This section reports calculated formation energy, band gap and mean nearest-neighbour distance for 9 crystals that contain selenium. All values come from MS-PBEl calculations carried out in VASP.

```
crystal	structure	formation energy (eV/atom)	band gap (eV)	mean nearest-neighbour distance (Å)
MgVSe2	C2/m	-1.02	1.1	2.6968
Ta2Se5	C2/m	-0.36	0.0	2.4242
Ga2CuAgSe4	I-4	-0.40	0.3	2.4643
MgSnSe3	R-3	-0.64	0.5	2.6916
MgTiSe3	R-3	-1.11	0.7	2.5897
Ga2CuAgTe2Se2	C2	-0.32	0.3	2.5201
CoNiSe2	R-3m	-0.02	0.0	2.2971
MgSiSe3	R-3	-0.60	1.3	2.5026
MgHfSe3	R-3	-1.25	1.5	2.6641
```

- If the table is divided according to whether the crystals contain magnesium, the 5 that do have a mean band gap of 1.0 eV and the rest 0.1 eV.
- Crystals with a larger band gap tend, on the whole, to have a lower formation energy.
- MgSiSe3 and MgTiSe3 illustrate an exception: the band gap of MgSiSe3 (1.3 eV) is larger than that of MgTiSe3 (0.7 eV), but the formation energy of MgSiSe3 (−0.60 eV/atom) is higher than that of MgTiSe3 (−1.11 eV/atom).